We calculate the electron affinity and minimum direct gap of 6 films that contain barium with PBE, using CP2K, and collect the values in the table below. Before these calculations, the crystal structures are relaxed with r2SCAN.

| crystal | crystal structure | film | electron affinity (eV) | minimum direct gap (eV) |
|---|---|---|---|---|
| Ba2YTaO6(110) | Fm-3m | 8.9 Å | 3.098 | 2.2 |
| BaAgBi(11-20) | P6_3/mmc | 9.8 Å | 3.078 | 0.4 |
| BaCSNCl(010) | P2_1/m | 4.6 Å | 2.252 | 4.2 |
| BaNa2S2(11-20) | P-3m1 | 11.4 Å | 2.042 | 2.4 |
| BaClF(100) | P4/nmm | 6.5 Å | 1.149 | 4.6 |
| BaSrF4(100) | P4/nmm | 4.2 Å | 1.043 | 5.8 |

Crystals with a larger electron affinity tend to have a smaller minimum direct gap, though the relation is not strict. An exception is Ba2YTaO6(110): its electron affinity of 3.098 eV is larger than that of BaAgBi(11-20) (3.078 eV), while its minimum direct gap of 2.2 eV is larger than that of BaAgBi(11-20) (0.4 eV). The electron affinity is largest for Ba2YTaO6(110), at 3.098 eV, and smallest for BaSrF4(100), at 1.043 eV.